Below you will find 11 films that contain titanium. Their mean nearest-neighbour distance and minimum direct gap were calculated with PBE, and SIESTA was the program used.

| crystal | crystal structure | film | mean nearest-neighbour distance (Å) | minimum direct gap (eV) |
|---|---|---|---|---|
| TiSnSe4(110) | Imma | 8.0 Å | 2.56 | 0.2 |
| TiC(110) | zinc blende | 14.9 Å | 2.02 | 0.3 |
| MgTiNi2Bi2(11-20) | R3m | 4.3 Å | 2.45 | 0.4 |
| TiSnS4(110) | Imma | 7.6 Å | 2.42 | 0.5 |
| Ti3Se2O4(001) | – | 7 Å, Se at the surface | 2.05 | 0.6 |
| TiS2(001) | Fd-3m | 4.8 Å | 2.30 | 0.9 |
| Ti3S2O4(001) | – | 7 Å, S at the surface | 2.02 | 1.1 |
| Hf2Ti2SeO7(100) | – | 8 Å, Se at the surface | 1.96 | 2.6 |
| ZrTiO4(100) | Pmma | 7.8 Å | 1.94 | 2.8 |
| HfTiO4(100) | – | 8 Å, O at the surface | 1.91 | 3.3 |
| TiO2(10-11) | P3_121 | 7.8 Å | 1.82 | 3.5 |

Next, compare mean nearest-neighbour distance and minimum direct gap. In this table, a larger mean nearest-neighbour distance usually goes along with a smaller minimum direct gap. Exceptions do occur, such as TiS2(001) compared with TiC(110). With 2.30 Å against 2.02 Å, TiS2(001) has the larger mean nearest-neighbour distance, but its minimum direct gap (0.9 eV) is larger than that of TiC(110) (0.3 eV). A quick scan shows that the mean nearest-neighbour distance ranges from 1.82 Å for TiO2(10-11) up to 2.56 Å for TiSnSe4(110).